### Survey of crystals that contain aluminium: band gap and effective hole mass

Below are 17 crystals that contain aluminium with their band gap and effective hole mass. Every value comes from a PBE+D3(BJ) calculation in CP2K. The structures used here come from an earlier relaxation with PBEsol.

```
crystal              band gap (eV)  hole mass (mₑ)
AlIn5As2P4 (Cm)               0.52           0.112
Al2Ga2Bi2Se9 (Pbam)           0.49           1.622
Al2B2PN3 (Pm)                 1.29           0.394
Al4GaAs5 (I-4)                1.53           0.211
Al3GaO6 (R3)                  4.79           1.886
Al2GaIn2P5 (Cm)               1.60           0.253
GaAl3As4 (Cc)                 1.36           0.195
Al4GaP5 (I-4)                 1.68           0.324
Al3InAs4 (Cc)                 1.28           0.206
Al3Ga3Sb5P (Cm)               0.36           0.118
Al3GaO6 (Cm)                  3.89           3.692
Al3AsP2 (P3m1)                1.40           0.316
LaAl2BiO6 (P4/nbm)            2.79           1.003
Al4GaAs4P (I-4)               1.54           0.238
GaAlSb2 (Cm)                  0.61           0.103
Al3InB2N6 (P1)                3.26           0.930
Al3InO6 (R3)                  3.69           2.132
```

The effective hole mass and the band gap tend to rise together: a larger effective hole mass usually comes with a larger band gap. The tendency does not hold for Al2Ga2Bi2Se9 and Al4GaAs5. The effective hole mass of Al2Ga2Bi2Se9 is larger (1.622 mₑ against 0.211 mₑ), but its band gap is smaller (0.49 eV against 1.53 eV).